Results for films that contain phosphorus: mean nearest-neighbour distance and ionisation energy

In this experiment the mean nearest-neighbour distance and ionisation energy of 9 films that contain phosphorus were computed with PBEsol, and GPAW was used for all runs. The table collects the results.

```
crystal,crystal structure,film,mean nearest-neighbour distance (Å),ionisation energy (eV)
BaSrPI(11-20),R3m,9.2 Å,3.04,3.28
Ba2PCl(11-20),R-3m,4.6 Å,2.96,2.99
AlIn4As3P2(100),C2,18.7 Å,2.51,4.45
AlIn3As2P2(010),Cm,10.4 Å,2.47,5.14
Al2SbP(11-20),R3m,8.2 Å,2.43,5.17
Al4As3P(010),Cm,6.0 Å,2.40,5.53
Al3AsP2(11-20),P3m1,9.8 Å,2.36,5.57
Al4AsP3(010),Cm,3.9 Å,2.31,5.95
B2PN(11-20),R3m,7.2 Å,1.63,5.03
```

In most pairs of crystals, the one with the larger mean nearest-neighbour distance has the lower ionisation energy. Compare Al4As3P(010) with B2PN(11-20): although Al4As3P(010) has the larger mean nearest-neighbour distance, 2.40 Å as opposed to 1.63 Å, its ionisation energy (5.53 eV) is higher than that of B2PN(11-20) (5.03 eV). No crystal here exceeds Al4AsP3(010) in ionisation energy, which reaches 5.95 eV, and none falls below Ba2PCl(11-20), which comes to 2.99 eV.